Films with (110) faces that contain ruthenium: density of states near the Fermi level and work function

The following table covers 18 films with (110) faces that contain ruthenium. The density of states near the Fermi level and work function given there were calculated in VASP with r2SCAN. For the structures themselves, I relied on an earlier relaxation with PBEsol.

```
crystal             crystal structure                     film  DOS within 0.2 eV of the Fermi level (states/eV per atom)  work function (eV)
PtRu2(110)                       C2/m                    5.2 Å                                                       1.28               4.644
VRu(110)                            –  13 Å, Ru at the surface                                                       1.25               4.684
IrRu(110)                      P4/mmm                   11.4 Å                                                       1.14               5.304
Co3IrRu(110)                     I4mm                    3.7 Å                                                       1.07               4.863
V3PtRu2(110)                        –  13 Å, Pt at the surface                                                       0.99               4.979
AlCoNiRu(110)                   F-43m                    4.1 Å                                                       0.86               4.638
TiRu2W(110)                    P4/mmm                    8.4 Å                                                       0.83               4.677
TiCuRuW(110)                     P4mm                    8.8 Å                                                       0.82               4.613
ScRu(110)                   CsCl type                   13.4 Å                                                       0.75               4.170
Fe5Co3Ru2(110)                      –  10 Å, Ru at the surface                                                       0.61               5.063
Al4CoRh2Ru(110)                  P4mm                    6.2 Å                                                       0.57               4.784
Al4CoPtRu2(110)                P4/mmm                    6.3 Å                                                       0.56               4.849
HfRu(110)                           –  11 Å, Hf at the surface                                                       0.54               4.456
TiRuO4(110)                    I4_1md                    9.3 Å                                                       0.53               6.553
Ti3Fe2Ru(110)                       –  12 Å, Ru at the surface                                                       0.53               4.821
Al2CuRu(110)                     Cmme                    8.6 Å                                                       0.48               4.716
NiRuSi2(110)                   P4/mmm                    4.1 Å                                                       0.41               4.998
Ti7Ru14Si5Ge2(110)                  –  15 Å, Ge at the surface                                                       0.27               4.279
```

In this table, the work function and the density of states near the Fermi level do not appear to be related in any clear way. In the table, PtRu2(110) has the highest density of states near the Fermi level and Ti7Ru14Si5Ge2(110) the lowest density of states near the Fermi level, with values of 1.28 states/eV per atom and 0.27 states/eV per atom respectively. Although the work function of VRu(110) and that of Al2CuRu(110) are almost equal, at 4.684 eV and 4.716 eV, their density of states near the Fermi level differs clearly: 1.25 states/eV per atom against 0.48 states/eV per atom.